We calculate the maximum atomic spin moment and gap between filled and empty levels of 8 point defects in crystals that contain fluorine with PBEsol, running Quantum ESPRESSO 7.5, and collect the results in this table.

```
crystal,crystal structure,defect,max. spin moment of an atom (μB),gap between filled and empty levels (eV)
NaPF6,R-3,"Na vacancy, cell of 31 atoms",0.079,0.000
MnF2,P4_2/mnm,"Cr-doped, cell of 24 atoms",4.076,0.681
CrF2,P2_1/c,"12.5% O, −1.2% biaxial strain in the (100) plane",2.949,0.069
MgF2,Pa-3,"O-doped, cell of 24 atoms",0.766,1.383
SrF2,I4/mmm,"Sr vacancy, −2.25% biaxial strain in the (001) plane, cell of 23 atoms",0.199,0.000
AlTlF4,P4/mmm,12.5% O,0.616,0.000
PbF2,R-3m,"Se-doped, −3% biaxial strain in the (111) plane, cell of 24 atoms",0.399,0.000
MnNiF4,Cmmm,"F vacancy (next to 2 Mn and 1 Ni), cell of 23 atoms",3.968,0.145
```

The table's largest maximum atomic spin moment belongs to Cr-doped MnF2 (4.076 μB), its smallest to the Na vacancy in NaPF6 (0.079 μB). The maximum atomic spin moment and the gap between filled and empty levels tend to rise together: a larger maximum atomic spin moment usually comes with a larger gap between filled and empty levels. The F vacancy in MnNiF4 breaks the pattern relative to O-doped MgF2. Its maximum atomic spin moment is larger (3.968 μB against 0.766 μB), while its gap between filled and empty levels is smaller (0.145 eV against 1.383 eV).